## Calculation of net spin moment per atom, formation energy, density of states near the Fermi level and degree of spin polarisation near the Fermi level for crystals that contain iron

For 20 crystals that contain iron, the net spin moment per atom, formation energy, density of states near the Fermi level and degree of spin polarisation near the Fermi level were calculated with PBE using GPAW 26.7.0, and the values are given below. It should be kept in mind that the possibility of making all of these crystals is not shown by such calculations. Some of them exist only on paper.

| crystal | net moment per atom (μB) | formation energy (eV/atom) | DOS within 0.2 eV of the Fermi level (states/eV per atom) | degree of spin polarisation (%) |
|---|---|---|---|---|
| NaFeSn (P6_3/mmc) | 0.89 | 0.29 | 1.206 | 70.83 |
| Fe4Ni2Pt (R-3m) | 1.85 | 0.01 | 1.076 | 71.94 |
| Fe5Pd (P-3m1) | 2.27 | 0.11 | 1.007 | 58.81 |
| MnFe6Pt (Cmmm) | 2.14 | 0.01 | 1.004 | 15.62 |
| Fe2CoPt (P2/m) | 1.87 | -0.04 | 1.001 | 65.51 |
| MnFeCo2Ni4 (P-4m2) | 1.44 | -0.05 | 0.962 | 25.02 |
| BaSrFeBiSe6 (F-43m) | 0.34 | -0.71 | 0.866 | 16.46 |
| Y2Al3Fe (R-3m) | 0.34 | -0.42 | 0.855 | 24.89 |
| FeCo2Pd (P4mm) | 1.63 | 0.01 | 0.850 | 61.57 |
| ScFeRh (Imma) | 0.69 | -0.54 | 0.834 | 4.01 |
| FeMoBiP (Pm) | 0.30 | 0.04 | 0.824 | 7.13 |
| MnFe4Ni3Pd2 (P4mm) | 1.74 | -0.03 | 0.767 | 52.05 |
| FeS (zinc blende) | 0.27 | -0.28 | 0.762 | 28.89 |
| MnFePd6 (P4/mmm) | 1.11 | -0.17 | 0.728 | 23.36 |
| Cr3FeSi4 (R3) | 0.35 | -0.33 | 0.712 | 8.12 |
| Nb3Ga2Fe3C2 (P-4m2) | 0.54 | -0.13 | 0.702 | 46.94 |
| Fe3Ni2Pt (P4/mmm) | 1.64 | -0.09 | 0.690 | 51.12 |
| La2CrFeO6 (Fm-3m) | 0.75 | -2.48 | 0.509 | 22.95 |
| K2FeCuBr6 (P4/mmm) | 0.43 | -0.99 | 0.459 | 40.13 |
| RbScFeN2 (P-4m2) | 0.44 | -0.46 | 0.424 | 49.79 |

Of all entries, NaFeSn has the highest density of states near the Fermi level, at 1.206 states/eV per atom, while RbScFeN2 has the lowest, at 0.424 states/eV per atom. A tendency is seen for the density of states near the Fermi level to rise with the formation energy: a higher formation energy mostly goes with a higher density of states near the Fermi level. Against the trend, a higher formation energy is found for Fe3Ni2Pt than for BaSrFeBiSe6 (-0.09 eV/atom and -0.71 eV/atom), whereas the density of states near the Fermi level of Fe3Ni2Pt is lower: 0.690 states/eV per atom, compared with 0.866 states/eV per atom.